For 10 crystals that contain nitrogen, the band gaps were calculated with WC using Elk, and the results are given below. These calculations start from structures relaxed with another method, PBEsol. The mean atomic mass is not a calculated result but follows from the formula.

```json
[
  {"crystal": "Hf4VN5", "structure": "R-3m", "mean atomic mass (u)": 83.49, "band gap (eV)": 0.00},
  {"crystal": "Sn2SN2", "structure": "Immm", "mean atomic mass (u)": 59.50, "band gap (eV)": 0.00},
  {"crystal": "NbWCN", "structure": "P3m1", "mean atomic mass (u)": 75.69, "band gap (eV)": 0.00},
  {"crystal": "InN", "structure": "rock salt", "mean atomic mass (u)": 64.41, "band gap (eV)": 0.00},
  {"crystal": "ZnGeN2", "structure": "R-3m", "mean atomic mass (u)": 41.51, "band gap (eV)": 0.74},
  {"crystal": "InAlN2", "structure": "R3m", "mean atomic mass (u)": 42.45, "band gap (eV)": 0.81},
  {"crystal": "Sc2AlInN4", "structure": "Pmm2", "mean atomic mass (u)": 35.97, "band gap (eV)": 1.22},
  {"crystal": "ScInN2", "structure": "Pmmn", "mean atomic mass (u)": 46.95, "band gap (eV)": 1.73},
  {"crystal": "AlN", "structure": "zinc blende", "mean atomic mass (u)": 20.49, "band gap (eV)": 3.22},
  {"crystal": "InB3N4", "structure": "P-43m", "mean atomic mass (u)": 25.41, "band gap (eV)": 3.39}
]
```

In this table, the mean atomic mass tends to fall as the band gap rises. The tendency does not hold for ScInN2 and ZnGeN2. With 1.73 eV against 0.74 eV, ScInN2 leads in band gap, while its mean atomic mass of 46.95 u is higher than the 41.51 u of ZnGeN2.

Band gaps calculated with WC are usually smaller than measured ones.